# Crystals that contain zirconium and their computed minimum direct gaps

We computed minimum direct gaps with PBE0@PBE in GPAW for 15 crystals that contain zirconium, and the table gives the results. The structures used here had already been relaxed with PBEsol. The mean atomic mass column is not a result of the calculations but follows from the formula.

```
crystal            minimum direct gap (eV)  mean atomic mass (u)
ZrS2 (P2_1/c)                         2.58                  51.8
ZrHfS4 (Pc)                           2.69                  66.3
Zr2GeO6 (Immm)                        3.20                  39.0
ZrSO (P-4m2)                          3.74                  46.4
Li2ZrWO6 (R3)                         5.85                  38.5
Ca2ZrSnO6 (Fm-3m)                     6.19                  38.6
ZrHfO4 (R-3m)                         6.36                  55.6
SrZrO3 (I4/mcm)                       6.42                  45.4
ZrO2 (Pca2_1)                         6.79                  41.1
ZrO2 (I4_1/amd)                       6.85                  41.1
ZrO2 (P4_2/nmc)                       6.90                  41.1
ZrHf3O8 (P-4m2)                       7.09                  62.9
ZrHf3O8 (P-42m)                       7.21                  62.9
ZrHf3O8 (Pmm2)                        7.24                  62.9
ZrSiO4 (F-43m)                        7.25                  30.6
```

For the minimum direct gap, the extremes are ZrSiO4 (7.25 eV) and ZrS2 (2.58 eV). Knowing the mean atomic mass of a crystal here tells you little about its minimum direct gap. A mean minimum direct gap of 3.00 eV holds for the 3 crystals that contain sulfur, while the rest average 6.45 eV. Zr2GeO6 and Ca2ZrSnO6 have nearly the same mean atomic mass (39.0 u and 38.6 u), but clearly different minimum direct gaps: 3.20 eV against 6.19 eV.